### Outward shift of the neighbours, maximum shift of a host atom and defect formation energy for a set of point defects in crystals that contain tin

The outward shift of the neighbours, maximum shift of a host atom and defect formation energy given below were computed for 11 point defects in crystals that contain tin at the PBEsol level, with VASP used for all runs.

| crystal | crystal structure | defect | mean outward shift of neighbours (Å) | max. shift of a host atom (Å) | defect formation energy (eV) |
|---|---|---|---|---|---|
| SnPb3S4 | Cmmm | S vacancy (next to 5 Pb and 1 Sn), cell of 31 atoms | −0.10 | 0.189 | 2.0 |
| Ti2SnPb3O9 | Pm | Pb vacancy (site 2 of 3), cell of 29 atoms | 0.21 | 0.584 | 4.0 |
| SnPbSeS | R3m | S-on-Se antisite, cell of 28 atoms | −0.06 | 0.062 | 0.0 |
| TiSnPb2O6 | R3m | Sn-on-Pb antisite (site 1 of 2), cell of 30 atoms | −0.05 | 0.061 | 0.3 |
| HfSnSe2S2 | – | Hf vacancy, sheet, cell of 35 atoms | −0.26 | 0.727 | 5.7 |
| SnPbTe2 | P4/nmm | Te vacancy (next to 5 Pb and 1 Sn), cell of 31 atoms | −0.14 | 0.556 | 1.9 |
| Ge2SnS3 | P3m1 | Ge vacancy (site 1 of 2), cell of 23 atoms | 0.11 | 0.190 | 0.4 |
| Si3Sn2 | R3m | Sn-on-Si antisite (site 6 of 6), cell of 30 atoms | 0.17 | 0.175 | −0.7 |
| Si7Sn | I-42m | Si vacancy (site 2 of 3), cell of 31 atoms | −0.34 | 1.071 | 2.6 |
| Si3Sn | Pmn2_1 | Sn vacancy, cell of 31 atoms | −0.37 | 0.685 | 3.0 |
| Si5Ge2SnC4 | Cm | Sn-on-Si antisite (site 1 of 5), cell of 24 atoms | 0.21 | 0.287 | 0.6 |

Where a crystal has a larger maximum shift of a host atom than another, its defect formation energy is in most cases higher as well. A counterexample is given by the Sn-on-Si antisite in Si3Sn2 and the Sn-on-Pb antisite in TiSnPb2O6. Although the Sn-on-Si antisite in Si3Sn2 has the larger maximum shift of a host atom (0.175 Å against 0.061 Å), a lower defect formation energy is obtained for it (−0.7 eV against 0.3 eV). The largest maximum shift of a host atom in the table is found for the Si vacancy in Si7Sn (1.071 Å), and the smallest maximum shift of a host atom for the Sn-on-Pb antisite in TiSnPb2O6 (0.061 Å).

Neutral defects are assumed throughout, and atoms added or removed are exchanged with the pure elements.